The following table gives maximum atomic spin moment, degree of spin polarisation near the Fermi level and mean nearest-neighbour distance for 6 crystals of space group P3m1 that contain selenium. These are calculated values, obtained with VASP 6.6.1 at the rev-vdW-DF2 level. The calculations do not indicate which of these crystals can be made. Some have so far been described only on paper.

| crystal | max. spin moment of an atom (μB) | degree of spin polarisation (%) | mean nearest-neighbour distance (Å) |
|---|---|---|---|
| InFeTeSe | 2.384 | 49 | 2.579 |
| CrTeSe | 2.581 | 56 | 2.544 |
| ReSnSeS3 | 0.797 | 63 | 2.519 |
| HfVSe2S2 | 1.148 | 75 | 2.499 |
| Ti2VSe4S2 | 1.015 | 20 | 2.472 |
| V2TeSeS2 | 0.737 | 26 | 2.433 |

A larger maximum atomic spin moment tends to go with a larger mean nearest-neighbour distance, although not in every case. This does not hold for every pair. CrTeSe has the larger maximum atomic spin moment (2.581 μB against 2.384 μB for InFeTeSe), yet its mean nearest-neighbour distance is smaller: 2.544 Å against 2.579 Å. The largest mean nearest-neighbour distance belongs to InFeTeSe (2.579 Å) and the smallest to V2TeSeS2 (2.433 Å).